Effective hole mass, effective electron mass, band gap and volume per atom of crystals of space group R-3m that contain oxygen from calculation

The effective hole mass, effective electron mass, band gap and volume per atom shown in the table for 10 crystals of space group R-3m that contain oxygen are not measured but computed, using PBE as implemented in SIESTA.

```
crystal     hole mass (mₑ)  electron mass (mₑ)  band gap (eV)  volume per atom (Å³)
SrZn3O4              1.176               0.225           1.48                  11.6
Zn2Al3InO8           1.855               0.283           2.65                  10.7
Zn2Al3GaO8           0.793               0.303           3.42                  10.1
Na2Sn2O3             0.254               0.308           1.58                  19.3
K2Sn2O3              0.240               0.319           1.29                  22.7
ScZn2Al3O8           1.391               0.335           3.52                  10.4
Y4Hf3SnO14           1.123               0.607           3.48                  13.3
Zr3Hf2O10            0.732               1.052           3.32                  11.1
NaCoO2               4.481               1.160           0.75                   9.7
NaCu3O2              0.903               2.277           1.15                  15.0
```

Of all the crystals in the table, ScZn2Al3O8 has the largest band gap, at 3.52 eV, whereas NaCoO2 has the smallest band gap, at 0.75 eV. Knowing the effective electron mass of a crystal in this table tells us little about its band gap, since the two are not related in any evident way. Zn2Al3GaO8 and Na2Sn2O3 have nearly the same effective electron mass, 0.303 mₑ and 0.308 mₑ, yet their band gap differs clearly, at 3.42 eV and 1.58 eV respectively. Grouping the table in two, the 3 crystals that contain sodium reach a mean band gap of 1.16 eV, and the other crystals one of 2.74 eV.

Whether all of these crystals can be made is not something calculations of this kind can show, and a number of them exist only on paper.